**Computed values of shear modulus and Debye temperature: crystals of space group P6/mmm**

Listed below are 11 crystals of space group P6/mmm with their shear modulus and Debye temperature, as obtained from PBEsol calculations in CP2K. Mean atomic mass: obtained from the formula, not computed.

```
crystal  shear modulus (GPa)  mean atomic mass (u)  elastic Debye temperature (K)
TiB2                     271                    23                           1233
YB2                      159                    37                            797
NbB2                     215                    38                            876
Ti                        61                    48                            466
WO3                      121                    58                            579
HfB2                     258                    67                            728
SrGa2                     33                    76                            291
Zr                        43                    91                            298
YAg2                      23                   102                            205
SrIn2                     22                   106                            205
Hf                        64                   178                            258
```

Across the table, the shear modulus ranges from 22 GPa for SrIn2 to 271 GPa for TiB2. Crystals with a higher shear modulus tend to have a higher Debye temperature. The tendency does not hold in every case. Compare Hf and Zr: the former has the higher shear modulus (64 GPa against 43 GPa), but its Debye temperature is lower (258 K against 298 K). Averaged over the 4 crystals that contain boron, the shear modulus is 226 GPa. Over the others it is 52 GPa.